The density of states near the Fermi level and mean nearest-neighbour distance reported here for 12 films that contain aluminium are calculated values. I obtained them with PBEsol, as implemented in VASP, and list them in the table.

```
crystal        crystal structure                     film  DOS within 0.2 eV of the Fermi level (states/eV per atom)  mean nearest-neighbour distance (Å)
NbAlRu2(110)              P4/mmm                    4.4 Å                                                       1.03                                 2.56
Al5Ni2(110)                    –  10 Å, Ni at the surface                                                       0.50                                 2.40
Al3Ni(010)                  C2/m                    6.9 Å                                                       0.48                                 2.53
Ti2Al2CN(010)               Imm2                    4.2 Å                                                       0.65                                 2.05
Al2CoNi(010)              Pmc2_1                   14.8 Å                                                       0.58                                 2.35
Hf3AlN(110)                 Cmcm                    6.3 Å                                                       0.99                                 2.26
AlGaCo2(110)              P4/mmm                    6.0 Å                                                       0.87                                 2.41
AlFe(110)              CsCl type                    4.0 Å                                                       1.02                                 2.52
Al2CuIr(110)                Cmme                    8.6 Å                                                       0.39                                 2.50
Al3NiRu2(010)               Cmmm                   18.5 Å                                                       0.36                                 2.52
V2AlC(11-20)            P6_3/mmc                    4.3 Å                                                       0.51                                 2.11
TiAl2Cu(100)              Pmn2_1                    8.2 Å                                                       0.74                                 2.58
```

In this table I find no clear relation between the density of states near the Fermi level and the mean nearest-neighbour distance. The calculated mean nearest-neighbour distance is smallest for Ti2Al2CN(010), with 2.05 Å, and largest for TiAl2Cu(100), with 2.58 Å.